Each row gives density and mean nearest-neighbour distance for one of 8 crystals of space group P4/nmm. The numbers were calculated with PBE, using Quantum ESPRESSO.

```
crystal  density (g/cm³)  mean nearest-neighbour distance (Å)
GaInN2             7.678                               2.1154
KCdSb              4.612                               3.2037
SrIBr              4.176                               3.3373
ZrSO               5.553                               2.3831
HfSiS              7.879                               2.6001
SnIBr              4.909                               3.2746
Nb2CN              7.966                               2.2070
PbIBr              6.016                               3.3148
```

- Crystals with a larger mean nearest-neighbour distance mostly have a lower density.
- The tendency does not hold for PbIBr compared with KCdSb. PbIBr has the larger mean nearest-neighbour distance, 3.3148 Å against 3.2037 Å. Its density of 6.016 g/cm³ is still higher than the 4.612 g/cm³ of KCdSb.
- Among the entries, 3 contain bromine. Their density averages 5.034 g/cm³, while the other crystals average 6.738 g/cm³.